Calculated density, band gap, lattice parameter c and mean nearest-neighbour distance for crystals of space group R-3 that contain selenium

All 9 crystals of space group R-3 that contain selenium in the table were run with rVV10 in the unnamed code, and the columns give density, band gap, lattice parameter c and mean nearest-neighbour distance.

```
crystal,density (g/cm³),band gap (eV),c (Å),mean nearest-neighbour distance (Å)
Ni2PtSe6,7.285,0.00,15.135,2.4563
NiPt2Se6,8.171,0.00,15.276,2.4857
ZnSiSe3,4.885,0.33,18.875,2.4382
ZnGeSe3,5.255,0.00,18.924,2.4631
ScSiSe3,4.144,1.20,19.939,2.4030
CdPSe3,4.964,0.91,20.016,2.3600
MgPSe3,3.974,1.91,20.162,2.3458
CdAsSe3,5.301,0.48,20.295,2.4698
MgAsSe3,4.369,1.09,20.340,2.4562
```

Of all entries, MgAsSe3 shows the largest lattice parameter c, 20.340 Å, and Ni2PtSe6 the smallest, 15.135 Å. In general, a larger band gap comes with a larger lattice parameter c in this table. Against the tendency, ScSiSe3 and CdAsSe3 stand the other way round in lattice parameter c: ScSiSe3 has the larger band gap (1.20 eV vs. 0.48 eV), but a lattice parameter c of 19.939 Å, which is smaller than 20.295 Å.